Calculated defect formation energy, outward shift of the neighbours and maximum shift of a host atom of point defects in crystals that contain selenium

The table lists the defect formation energy, outward shift of the neighbours and maximum shift of a host atom of 14 point defects in crystals that contain selenium, all calculated with MACE-MPA-0+D3(BJ) in MACE.

```
crystal      crystal structure                                                                defect  defect formation energy (eV)  mean outward shift of neighbours (Å)  max. shift of a host atom (Å)
GaSe                  P6_3/mmc                                          Ga vacancy, cell of 31 atoms                         1.258                                 −0.62                            1.7
Bi4Te3Se3                   Pm                            Bi vacancy (site 3 of 8), cell of 39 atoms                         2.203                                  0.07                            1.2
GeSn2Se4S2                   –              Sn-on-Se antisite (site 3 of 4), sheet, cell of 27 atoms                         0.304                                  0.18                            0.8
BeSe                  wurtzite  Se vacancy, −3% biaxial strain in the (0001) plane, cell of 35 atoms                         3.829                                  0.41                            0.5
Cd4TeSe2S                   Pm                            Cd vacancy (site 3 of 4), cell of 31 atoms                         1.861                                 −0.23                            0.5
Ga3InTe2Se2               P3m1                           Te vacancy (next to 3 Ga), cell of 31 atoms                         2.294                                 −0.43                            0.4
Ga2SeS                     R3m                                           S vacancy, cell of 51 atoms                         2.912                                 −0.39                            0.4
Ga3Te2Se                     –              Ga-on-Te antisite (site 1 of 4), sheet, cell of 36 atoms                         1.758                                  0.07                            0.2
W2Mo2Se7S                   Cm                            Mo vacancy (site 1 of 2), cell of 23 atoms                         3.876                                 −0.13                            0.2
Mo2TeSe3                  P3m1                     Te-on-Se antisite (site 3 of 3), cell of 24 atoms                         0.686                                 −0.03                            0.1
Mo2TeSeS2                 P3m1                                          Se vacancy, cell of 23 atoms                         2.827                                 −0.02                            0.1
La3CuGeSe7                P6_3                     Ge-on-Se antisite (site 2 of 3), cell of 24 atoms                         3.196                                 −0.06                            0.1
ZrSe2                CdI2 type                                   Se-on-Zr antisite, cell of 27 atoms                         1.000                                 −0.05                            0.0
W2Mo2SeS7                   Pm             W-on-Mo antisite (next to 5 S and 1 Se), cell of 24 atoms                         0.137                                  0.00                            0.0
```

At 0.41 Å, the outward shift of the neighbours of the Se vacancy in BeSe is the largest in the set. That of the Ga vacancy in GaSe, −0.62 Å, is the smallest. The defect formation energy gives no clear indication of the outward shift of the neighbours here. The 4 crystals that contain gallium have a mean outward shift of the neighbours of −0.34 Å, the others one of 0.01 Å.